Calculations with AM05 in SIESTA 5.4.2 provided the density and volume per atom of the 13 crystals of four elements listed here. The column with the mean atomic mass follows from the formula alone.

| crystal | structure | mean atomic mass (u) | density (g/cm³) | volume per atom (Å³) |
|---|---|---|---|---|
| Nb2W3C2N3 | Pm | 80 | 12.8 | 10.391 |
| ZrWMo2N4 | P2/m | 65 | 10.5 | 10.315 |
| HfTi2TaN4 | P2/m | 64 | 10.5 | 10.147 |
| GeBi2Te3Se | Imm2 | 136 | 7.0 | 32.388 |
| SrLi2Ta2O7 | I4/mmm | 48 | 6.7 | 11.898 |
| Ba2NbFeO6 | P4/mmm | 52 | 6.5 | 13.213 |
| LiLaCu2P2 | P-3m1 | 56 | 5.9 | 15.675 |
| CaCoNiP2 | I-4m2 | 44 | 5.3 | 13.690 |
| Mg4ZnSnO6 | P-3m1 | 31 | 4.9 | 10.569 |
| Ca2ZrSnO6 | P4/mmm | 39 | 4.7 | 13.543 |
| Cu2ZnSnS4 | I-4 | 55 | 4.6 | 19.890 |
| Al6GaAs6N | Cm | 50 | 4.0 | 20.856 |
| Cs2GeSnCl6 | Pm | 67 | 3.3 | 34.111 |

In general, the density is lower where the volume per atom is larger. The tendency fails for GeBi2Te3Se and Mg4ZnSnO6. Although GeBi2Te3Se has the larger volume per atom, 32.388 Å³ against 10.569 Å³, its density of 7.0 g/cm³ is higher than the 4.9 g/cm³ of Mg4ZnSnO6.

Density is mean atomic mass over volume per atom, so the heavier atoms of GeBi2Te3Se (136 u, against 31 u for Mg4ZnSnO6) make it the denser crystal even though each atom takes up more room. For Nb2W3C2N3 and Mg4ZnSnO6, the volume per atom is 10.391 Å³ and 10.569 Å³, nearly the same, whereas the density is 12.8 g/cm³ and 4.9 g/cm³. The volume per atom ranges from 10.147 Å³ for HfTi2TaN4 to 34.111 Å³ for Cs2GeSnCl6.